# Calculated maximum atomic spin moment and work function for films with (10-10) faces

Below are the maximum atomic spin moment and work function of 10 films with (10-10) faces. Each value comes from an LDA calculation carried out in Quantum ESPRESSO.

| crystal | crystal structure | film | max. spin moment of an atom (μB) | work function (eV) |
|---|---|---|---|---|
| Al2Fe4Ni3(10-10) | – | 10 Å, Al at the surface | 2.2 | 4.43 |
| Fe2Ni(10-10) | – | 10 Å, Fe at the surface | 2.6 | 4.61 |
| MnPdGe(10-10) | P-62m | 16.0 Å | 3.3 | 4.81 |
| CrSb(10-10) | NiAs type | 10.1 Å | 2.8 | 5.00 |
| Fe4Ni3Ru2(10-10) | – | 10 Å, Ru at the surface | 2.3 | 5.02 |
| LiFeS2(10-10) | P-3m1 | 5.8 Å | 0.0 | 5.09 |
| RbFeMo2O8(10-10) | P-3m1 | 14.6 Å | 1.1 | 5.10 |
| NiPd(10-10) | R-3m | 4.6 Å | 0.9 | 5.34 |
| NiPt(10-10) | R-3m | 6.2 Å | 0.8 | 5.60 |
| Cd3CuO4(10-10) | – | 12 Å, Cu at the surface | 0.3 | 5.95 |

The work function and the maximum atomic spin moment largely run against each other: a larger work function usually comes with a smaller maximum atomic spin moment. CrSb(10-10) and Al2Fe4Ni3(10-10) provide a counterexample. The work function of CrSb(10-10) is larger (5.00 eV against 4.43 eV), but the maximum atomic spin moment of CrSb(10-10) is larger (2.8 μB against 2.2 μB).

The comparison of NiPd(10-10) and LiFeS2(10-10) gives one more exception, because NiPd(10-10) has the larger work function (5.34 eV against 5.09 eV) and still a maximum atomic spin moment that is larger, namely 0.9 μB for NiPd(10-10) compared with 0.0 μB for LiFeS2(10-10). Among these crystals, LiFeS2(10-10) has the smallest maximum atomic spin moment, 0.0 μB, and MnPdGe(10-10) the largest, 3.3 μB.